The following table gives the band gaps for 6 crystals that contain zirconium. The values are results of LDA calculations run in Elk. The geometries were not optimized with the present method. They had been relaxed with HSE06 in advance. The mean atomic mass is obtained from the formula of each compound and is therefore not an outcome of the calculations.

| crystal | structure | mean atomic mass (u) | band gap (eV) |
|---|---|---|---|
| ZrGe2SnO6 | P4/mmm | 45 | 1.3 |
| ZrSnPb2O6 | P4/mmm | 72 | 2.3 |
| BaZrO3 | cubic perovskite | 55 | 3.1 |
| ZrSnO4 | I4_1/a | 46 | 3.3 |
| ZrO2 | P4_2/nmc | 41 | 4.0 |
| Ba2ZrSnO6 | Fm-3m | 58 | 4.1 |

The mean atomic mass and the band gap do not appear to be related in any systematic way for these crystals. The largest band gap in the table belongs to Ba2ZrSnO6 (4.1 eV), whereas the smallest band gap is found for ZrGe2SnO6 (1.3 eV).